The following table covers 13 crystals that contain oxygen. Their mean nearest-neighbour distance and density are not measured values but results of SevenNet-0+D3(BJ) calculations that I carried out with SevenNet 0.13.0. I obtained the mean atomic mass from the formula, not from the calculations.

| crystal | structure | mean nearest-neighbour distance (Å) | density (g/cm³) | mean atomic mass (u) |
|---|---|---|---|---|
| CrO3 | Ama2 | 1.6360 | 3.0 | 25 |
| Mg4H2O5 | P-3m1 | 1.6914 | 3.1 | 16 |
| Li8SiGeO8 | Amm2 | 1.8076 | 2.8 | 16 |
| InCuO2 | P6_3/mmc | 1.9290 | 6.3 | 53 |
| Hf2SiSnO8 | Pm | 1.9516 | 7.8 | 53 |
| ScAlIn2O6 | Cm | 1.9860 | 5.5 | 40 |
| Mg2Cd3O5 | R3m | 2.0697 | 5.3 | 47 |
| AgSbO3 | R-3 | 2.0867 | 6.6 | 56 |
| Sr2TaAlO6 | Fm-3m | 2.0923 | 6.7 | 48 |
| ZrTiPb2O6 | P4/mbm | 2.1386 | 8.1 | 65 |
| Sr2TaInO6 | Fm-3m | 2.1796 | 6.8 | 57 |
| BaCaHf2O6 | I-42m | 2.1913 | 7.6 | 63 |
| BiClO | P4/nmm | 2.5704 | 7.8 | 87 |

The mean nearest-neighbour distance ranges from 1.6360 Å for CrO3 to 2.5704 Å for BiClO. A higher mean atomic mass usually goes together with a larger mean nearest-neighbour distance in this table. Compared with Mg2Cd3O5, InCuO2 has a higher mean atomic mass, 53 u against 47 u. Its mean nearest-neighbour distance, however, is smaller: 1.9290 Å for InCuO2 and 2.0697 Å for Mg2Cd3O5.